The table lists volume per atom and density for 16 crystals of four elements. All values were calculated with PBEsol in Quantum ESPRESSO.

```
crystal      structure  volume per atom (Å³)  density (g/cm³)
AlB2PN2           P3m1                  9.50              3.1
Li2TiMoO6           R3                  9.95              4.2
Mn9Cu3CN2        P-3m1                 10.53              7.6
ZrTaNb2N4         R-3m                 10.78              9.9
ZrHf2TiO8           Pm                 11.09              7.8
SrCaVO4           I4mm                 12.26              4.7
Zr2Hf3C4N          R3m                 12.28             10.5
CoRuSiGe        Pmn2_1                 13.03              8.3
NbV8MoSi6        I-42m                 13.21              6.0
NaTiCuN2         P-4m2                 13.74              3.9
Nb2VRu3Si3        Amm2                 14.09              8.2
Cs2LiMoF6        Fm-3m                 15.73              5.1
ZrHf2TiSi4          Pm                 16.34              7.7
VTlAgF6          F-43m                 16.90              5.2
Be2Cd2TeSe3       P3m1                 23.68              5.3
Cs2SnPbI6         P4/m                 46.16              4.9
```

At the top of the range is Zr2Hf3C4N, with the highest density: 10.5 g/cm³. At the bottom is AlB2PN2, with 3.1 g/cm³. No clear link between density and volume per atom appears here. To find the density, divide the mean atomic mass by the volume per atom. Taking mass in u and volume in Å³, a factor of 1.6605 converts the result to g/cm³.